### Calculated volume per atom and maximum zone-centre phonon frequency without LO shift of crystals that contain gallium

Calculated values of the volume per atom and maximum zone-centre phonon frequency without LO shift follow for 8 crystals that contain gallium. The method is GFN1-xTB, and the program is tblite 0.8.0. The mean atomic mass is not a calculated result. It follows from the formula. These results do not establish that each crystal can be made. Some of the structures exist only on paper.

| crystal | structure | mean atomic mass (u) | volume per atom (Å³) | max. phonon at Γ, no LO shift (cm⁻¹) |
|---|---|---|---|---|
| Ga2In2SbAs3 | P3m1 | 89.5 | 26.58 | 249.03 |
| Al4GaBiAs4 | R3m | 68.6 | 24.62 | 319.77 |
| Ga3SbP4 | R3m | 56.9 | 23.60 | 341.16 |
| Al6GaSbAs6 | Cm | 57.4 | 22.48 | 372.26 |
| Al2GaInP4 | R3m | 45.3 | 22.73 | 406.53 |
| Al4GaAsP4 | R3m | 37.6 | 21.63 | 424.12 |
| Ga5As4N | R3m | 66.2 | 21.71 | 433.22 |
| Ga4BAs5 | R3m | 66.4 | 22.13 | 587.50 |

Highest value of maximum zone-centre phonon frequency without LO shift: Ga4BAs5, 587.50 cm⁻¹. Lowest value: Ga2In2SbAs3, 249.03 cm⁻¹. In most cases, a crystal whose maximum zone-centre phonon frequency without LO shift is higher has a smaller volume per atom. An exception: Ga4BAs5, with a higher maximum zone-centre phonon frequency without LO shift than Al4GaAsP4 (587.50 cm⁻¹ against 424.12 cm⁻¹), has a volume per atom of 22.13 Å³, which is larger than the 21.63 Å³ of Al4GaAsP4. Averaged over the 3 crystals that contain antimony, the maximum zone-centre phonon frequency without LO shift is 320.82 cm⁻¹. Averaged over the others, it is 434.23 cm⁻¹.